Computed effective hole mass and band gap of selected crystals that contain tin

For 11 crystals that contain tin, the effective hole mass and band gap were calculated with r2SCAN, using the unnamed code, and are summarised in the table.

```
crystal    structure  hole mass (mₑ)  band gap (eV)
K2GeSnSb2       P3m1           0.299            0.3
Si7Sn3           R3m           0.162            0.3
PtSnSe4         Imma           0.543            0.5
BaTi2SnO7       Imma           0.660            1.7
GeSn3O8         C2/m           1.452            1.8
Ti2Sn3O10       Cmmm           1.638            2.2
Hf2SiSnO8       Immm           1.640            2.7
TiSnPb2O6      Fm-3m           0.568            3.1
CdSi2SnO7         C2           1.752            3.6
ZnSi2SnO7         C2           1.790            3.9
Sr2HfSnO6      Fm-3m           1.215            4.9
```

The band gap and the effective hole mass tend to rise together, with a larger band gap usually accompanied by a larger effective hole mass. The tendency does not hold for TiSnPb2O6 compared with GeSn3O8. With band gap values of 3.1 eV and 1.8 eV, their effective hole masses are 0.568 mₑ and 1.452 mₑ, so the effective hole mass of TiSnPb2O6 is smaller. The tendency is also broken by Sr2HfSnO6 and Hf2SiSnO8: the band gap is larger for Sr2HfSnO6 (4.9 eV) than for Hf2SiSnO8 (2.7 eV), yet the effective hole mass of Sr2HfSnO6, 1.215 mₑ, is smaller than the 1.640 mₑ found for Hf2SiSnO8. A mean band gap of 3.0 eV is obtained for the 8 crystals that contain oxygen, compared with 0.4 eV for the rest.